## Crystals that contain carbon: volume per atom and birefringence

Here are the calculated volume per atom and birefringence of 13 crystals that contain carbon. Method: PBE, run in VASP.

| crystal | structure | volume per atom (Å³) | birefringence, extraordinary less ordinary index |
|---|---|---|---|
| SrCN2 | R-3m | 17.59 | 0.444 |
| SnC7 | P-43m | 8.15 | 0.000 |
| SnC | zinc blende | 16.46 | 0.000 |
| K2CO3 | P6_3/mmc | 17.25 | -0.140 |
| MgCO3 | R-3c | 9.62 | -0.194 |
| SiC2N4 | Pn-3m | 21.33 | 0.000 |
| SiC | zinc blende | 10.50 | 0.000 |
| Si7SnC8 | P3m1 | 11.18 | 0.090 |
| NaLiMgC2O6 | R3 | 10.66 | -0.166 |
| SiC7 | P-43m | 6.92 | 0.000 |
| SiGeC4N8 | P-43m | 22.39 | 0.000 |
| CO2 | R32 | 9.40 | 0.070 |
| GeC | wurtzite | 12.20 | 0.061 |

Sorted by birefringence, the crystals show no clear pattern in volume per atom. SrCN2 has the highest birefringence, at 0.444. MgCO3 has the lowest birefringence, at -0.194. For the 3 crystals that contain nitrogen, the birefringence averages 0.148. The remaining crystals average -0.028.